Calculated maximum gap near the Fermi level and maximum atomic spin moment for nitrogen vacancies

For 8 nitrogen vacancies, the maximum gap near the Fermi level and maximum atomic spin moment were calculated with PBE in Quantum ESPRESSO 7.5, and the results are collected below.

| crystal | crystal structure | defect | max. gap near the Fermi level (eV) | max. spin moment of an atom (μB) |
|---|---|---|---|---|
| ScAlN2 | P3m1 | N vacancy (next to 3 Al and 1 Sc), cell of 35 atoms | 1.4 | 0.10 |
| Si3Ge3N8 | C2 | N vacancy (site 4 of 4), cell of 27 atoms | 0.8 | 0.09 |
| LiPN2 | I-42d | N vacancy, cell of 31 atoms | 1.5 | 0.09 |
| MgZnSi2N4 | Pc | N vacancy (site 4 of 4), cell of 31 atoms | 1.7 | 0.07 |
| YAl2GaN4 | P3m1 | N vacancy (next to 1 Al), cell of 31 atoms | 0.9 | 0.05 |
| Al5BN6 | R3 | N vacancy (site 4 of 4), cell of 47 atoms | 2.6 | 0.05 |
| Al5GaN6 | Cm | N vacancy (site 3 of 6), cell of 35 atoms | 2.5 | 0.03 |
| AlN | wurtzite | N vacancy, cell of 35 atoms | 2.7 | 0.02 |

The maximum gap near the Fermi level and the maximum atomic spin moment largely run against each other: a larger maximum gap near the Fermi level usually comes with a smaller maximum atomic spin moment. Not every pair fits, however. Compared with the N vacancy in YAl2GaN4, the N vacancy in LiPN2 has the larger maximum gap near the Fermi level, 1.5 eV against 0.9 eV, and still its maximum atomic spin moment of 0.09 μB is larger than the 0.05 μB of the N vacancy in YAl2GaN4. The largest maximum atomic spin moment belongs to the N vacancy in ScAlN2 (0.10 μB) and the smallest to the N vacancy in AlN (0.02 μB).